# Formation energy and net spin moment per atom, computed for crystals that contain gallium

Values of formation energy and net spin moment per atom for 11 crystals that contain gallium are given below. They were computed with GPAW using r2SCAN. Unlike the other columns, mean atomic mass does not come from the calculations but from the formula.

| crystal | structure | mean atomic mass (u) | formation energy (eV/atom) | net moment per atom (μB) |
|---|---|---|---|---|
| LiGaNiCl6 | P-31c | 38.67 | −1.2988 | 0.222 |
| V4GaS8 | F-43m | 40.77 | −1.1632 | 0.385 |
| Mn2GaAgSe4 | I-42m | 75.42 | −0.7139 | 1.250 |
| V4GaTe8 | F-43m | 99.56 | −0.5413 | 0.536 |
| AlGaFe2Co4 | P4/mmm | 55.52 | −0.3411 | 1.264 |
| AlGaFe2Co4 | P4/nmm | 55.52 | −0.3405 | 1.269 |
| MnGa4Ir3 | Im-3m | 113.81 | −0.3315 | 0.337 |
| Mn3GaCo4 | I4_1/amd | 58.78 | −0.1944 | 1.503 |
| Mn3GaCo4 | I4/mmm | 58.78 | −0.1784 | 1.514 |
| MnGa2 | P4/mmm | 64.79 | −0.1704 | 0.686 |
| GaFe5 | Cmmm | 58.16 | −0.0683 | 2.200 |

- A larger net spin moment per atom mostly goes with a higher formation energy.
- Mn2GaAgSe4 departs from the tendency relative to MnGa4Ir3: net spin moment per atom 1.250 μB against 0.337 μB, formation energy −0.7139 eV/atom against −0.3315 eV/atom. Its formation energy is thus lower although its net spin moment per atom is larger.
- A further exception is AlGaFe2Co4 (P4/nmm), which has the larger net spin moment per atom (1.269 μB against 0.686 μB for MnGa2), yet its formation energy is lower than that of MnGa2 (−0.3405 eV/atom against −0.1704 eV/atom).
- Mean net spin moment per atom: 1.578 μB for the 3 crystals that contain iron, 0.804 μB for the rest.